**Crystals that contain arsenic and their bulk modulus, density and Young's modulus**

We ran PET-OMat-S calculations in UPET 0.3.1 on 10 crystals that contain arsenic, and what you see in the table are the resulting bulk modulus, density and Young's modulus.

```
crystal,bulk modulus (GPa),density (g/cm³),Young's modulus (GPa)
TaAs (NiAs type),166,12.115,250.9
HfVAsP (Imm2),135,8.327,172.2
GaAl3As4 (Pm-3m),80,4.951,96.0
Al2Ga2SbAs3 (R3m),57,4.441,87.3
Al3BiAs2 (I-4m2),54,4.582,81.0
AlGa2In3As6 (P1),54,5.009,75.2
Ga2InSbAs2 (Cm),50,5.258,73.9
AlTlAsP (Pmn2_1),57,5.470,68.5
Zn2Ni2SbAs (P4mm),108,8.071,67.3
Mg3Pt3As4 (P-43m),80,7.348,38.8
```

There's a tendency here. Where the bulk modulus is higher, the density is usually higher as well. Against the trend, Al2Ga2SbAs3 has a higher bulk modulus than Ga2InSbAs2, 57 GPa against 50 GPa, and a density that is lower, 4.441 g/cm³ against 5.258 g/cm³. Another case of the same kind is GaAl3As4 next to AlTlAsP. Here GaAl3As4 sits at 80 GPa in bulk modulus and AlTlAsP at 57 GPa, so GaAl3As4 is the one whose bulk modulus is higher. Even so, GaAl3As4 has a density of 4.951 g/cm³, which is lower than the 5.470 g/cm³ of AlTlAsP. Averaged over the 5 crystals that contain aluminium, the density is 4.891 g/cm³, while the others come to 8.224 g/cm³. The density spans from 4.441 g/cm³ for Al2Ga2SbAs3 up to 12.115 g/cm³ for TaAs.